## Data set: crystals that contain cadmium and their mean nearest-neighbour distance and density

This exercise uses calculated data for 18 crystals that contain cadmium. The table gives mean nearest-neighbour distance and density, obtained with SevenNet-0 in SevenNet. Note on the mass column: it comes from the formula alone, not from the calculations.

| crystal | structure | mean nearest-neighbour distance (Å) | density (g/cm³) | mean atomic mass (u) |
|---|---|---|---|---|
| ZnAl4CdO8 | Amm2 | 1.950 | 5.232 | 29.55 |
| Mg2Zn2CdO5 | Cm | 2.017 | 4.689 | 37.18 |
| CdSiO3 | Imm2 | 1.875 | 6.213 | 37.70 |
| Mg3Cd2O5 | R-3m | 2.198 | 5.575 | 37.77 |
| MnZn5Cd2O8 | P3m1 | 2.041 | 5.563 | 45.92 |
| Zn3CdO4 | P3m1 | 2.020 | 5.739 | 46.57 |
| Sc2Cd3SnO8 | Cm | 2.106 | 5.532 | 48.13 |
| ScInCd2O5 | P6_3/mmc | 2.174 | 5.755 | 51.62 |
| Ba3CdO4 | Amm2 | 2.508 | 5.870 | 73.55 |
| ZnCd3Se2S2 | Pm | 2.498 | 4.910 | 78.08 |
| Cd2SiGeAs4 | I-4 | 2.484 | 5.051 | 78.15 |
| Cd2SeS | Ima2 | 2.604 | 4.965 | 83.96 |
| Cd6TeSeS4 | P3m1 | 2.606 | 4.923 | 84.11 |
| Cd3Se2S | Imm2 | 2.613 | 5.089 | 87.87 |
| Mn3CdTe4 | P-3m1 | 2.892 | 6.603 | 98.45 |
| Zn3CdTe4 | P-43m | 2.708 | 5.459 | 102.37 |
| BaCdCuPd | F-43m | 3.132 | 7.370 | 104.93 |
| CdPd | P4/mmm | 2.852 | 10.322 | 109.41 |

There is a general trend between the mean atomic mass and the mean nearest-neighbour distance. It is not strict, but a higher mean atomic mass mostly means a larger mean nearest-neighbour distance. An exception to the trend: Zn3CdO4 has a higher mean atomic mass than Mg3Cd2O5 (46.57 u against 37.77 u), but a smaller mean nearest-neighbour distance (2.020 Å against 2.198 Å). Of all the crystals, BaCdCuPd has the largest mean nearest-neighbour distance, with 3.132 Å. At the other end stands CdSiO3, with 1.875 Å.